## Crystals of three elements: density, formation energy, mean nearest-neighbour distance and shear modulus

For 14 crystals of three elements we calculated the density, formation energy, mean nearest-neighbour distance and shear modulus with PBEsol+D3, running GPAW, and the results are summarised below.

```
crystal,density (g/cm³),formation energy (eV/atom),mean nearest-neighbour distance (Å),shear modulus (GPa)
CsNa2Sb (Heusler),4.02,-0.4127,3.4299,10.89
CsNa2Bi (Heusler),4.93,-0.3875,3.4887,10.51
Mg3ZnSe4 (P-43m),3.85,-1.0641,2.4781,16.83
Al3Sb2As (P3m1),4.15,-0.1809,2.5494,31.38
GaIn3P4 (P-43m),4.73,-0.2525,2.4381,35.13
Al3AsP2 (P3m1),2.87,-0.5185,2.3732,43.03
CsNa2As (Heusler),3.80,-0.3282,3.3015,4.16
GaB3N4 (P-43m),4.56,-0.8418,1.6511,228.45
Ga3AsP2 (P3m1),4.55,-0.3554,2.3751,47.24
CsZnCl3 (cubic perovskite),4.20,-1.6410,2.6739,23.82
Ga3InP4 (P-43m),4.35,-0.3319,2.3904,44.02
In2BiAs (P-4m2),6.69,-0.0329,2.7055,17.25
Zn3Te2Se (I-4m2),5.82,-0.4375,2.5197,25.26
SiGeC6 (P-4m2),4.37,0.6303,1.6962,247.83
```

Of these crystals, SiGeC6 has the highest shear modulus, at 247.83 GPa, whilst CsNa2As has the lowest shear modulus, at 4.16 GPa. Crystals with a larger mean nearest-neighbour distance tend to have a lower shear modulus. Compare Al3Sb2As and Mg3ZnSe4: 2.5494 Å against 2.4781 Å for the mean nearest-neighbour distance, but 31.38 GPa against 16.83 GPa for the shear modulus, so the shear modulus of Al3Sb2As is higher despite its larger mean nearest-neighbour distance.